This table gives the mean nearest-neighbour distance, work function and density of states near the Fermi level of 11 films that contain nitrogen. The values come from PBEsol calculations run in Quantum ESPRESSO 7.5.

| crystal | crystal structure | film | mean nearest-neighbour distance (Å) | work function (eV) | DOS within 0.2 eV of the Fermi level (states/eV per atom) |
|---|---|---|---|---|---|
| Hf2CN(11-20) | R-3m | 8.1 Å | 2.17 | 3.307 | 0.344 |
| NbVN2(11-20) | P-6m2 | 8.5 Å | 2.03 | 4.040 | 0.378 |
| Zr3PN2(10-10) | – | 8 Å, P at the surface | 2.32 | 4.881 | 0.469 |
| ZrTiNbN3(010) | Imm2 | 8.8 Å | 2.12 | 2.709 | 0.484 |
| ZrTi3N4(010) | C2/m | 4.6 Å | 2.04 | 3.154 | 0.529 |
| ZrTiN2(11-20) | P-6m2 | 7.6 Å | 2.07 | 3.648 | 0.560 |
| Zr3N2(0001) | R-3c | 7.8 Å | 2.14 | 4.428 | 0.569 |
| Sr2N(11-20) | R-3m | 5.7 Å | 2.37 | 2.321 | 0.632 |
| Ti2N(001) | I4_1/amd | 6.6 Å | 2.03 | 3.592 | 0.699 |
| NbN(11-20) | NiAs type | 4.4 Å | 2.03 | 4.048 | 0.757 |
| Zr6CN2O(0001) | – | 10 Å, O at the surface | 2.19 | 4.186 | 0.807 |

No clear link between the density of states near the Fermi level and the work function appears in these data. Zr6CN2O(0001) has the highest density of states near the Fermi level, with 0.807 states/eV per atom. Hf2CN(11-20) has the lowest, with 0.344 states/eV per atom.